**Crystals that contain nitrogen and their calculated Debye temperature and volume per atom**

For 15 crystals that contain nitrogen, the Debye temperature and volume per atom given here were obtained from MACE-MPA-0 calculations carried out with MACE.

```
crystal	structure	elastic Debye temperature (K)	volume per atom (Å³)
TiCr2MoN4	P2/m	540.43	9.06
Si3Ge3N8	R-3m	971.04	9.21
MnMoN2	P-6m2	721.10	9.22
HfTi5N6	C2/m	712.78	9.98
TiNbCN	P3m1	679.24	10.77
ZnSiN2	P3m1	648.49	10.86
Hf3Ta5N8	Amm2	495.46	10.99
TiAl3N4	Pm	730.60	11.04
Zr2VN3	P-3m1	603.39	11.12
Sc2InN3	P-3m1	628.06	12.00
Zr5NbN6	P-3m1	580.61	12.02
NbMoN	P3m1	275.48	12.68
Zr3Hf3N4O6	Cm	453.23	14.42
Sc3InN	Pm-3m	505.57	17.93
AlIn3As3N	P3m1	257.09	24.08
```

The Debye temperature and the volume per atom tend to move in opposite directions: where the Debye temperature is higher, the volume per atom is mostly smaller. TiAl3N4 and TiCr2MoN4 go against this: TiAl3N4 has the higher Debye temperature of the two (730.60 K against 540.43 K), yet its volume per atom is larger (11.04 Å³ against 9.06 Å³).